Crystals of space group P6_3/mcm that contain silicon compared by mean nearest-neighbour distance and lattice parameter c

The rows hold 12 crystals of space group P6_3/mcm that contain silicon. Their mean nearest-neighbour distance and lattice parameter c are calculated values, obtained with r2SCAN in VASP.

```
crystal    mean nearest-neighbour distance (Å)  c (Å)
Mn5Si3                                    2.29   4.52
Ti3V2Si3                                  2.53   4.92
Ti3W2Si3                                  2.55   5.11
Ti5Si3                                    2.56   5.12
Ti2Nb3Si3                                 2.60   5.11
Nb5Si3                                    2.61   5.25
Hf3Ti2Si3                                 2.67   5.26
Zr3Mo2Si3                                 2.68   5.26
Zr3Ti2Si3                                 2.70   5.33
Hf5Si3                                    2.70   5.48
Zr3Ta2Si3                                 2.71   5.38
Y5Si3                                     2.95   6.40
```

The lattice parameter c ranges from 4.52 Å for Mn5Si3 to 6.40 Å for Y5Si3. Sort the rows by lattice parameter c, and the mean nearest-neighbour distance mostly rises along with it. Ti5Si3 breaks the tendency. With 5.12 Å, its lattice parameter c is larger than the 5.11 Å of Ti2Nb3Si3. Its mean nearest-neighbour distance of 2.56 Å is smaller than the 2.60 Å of Ti2Nb3Si3.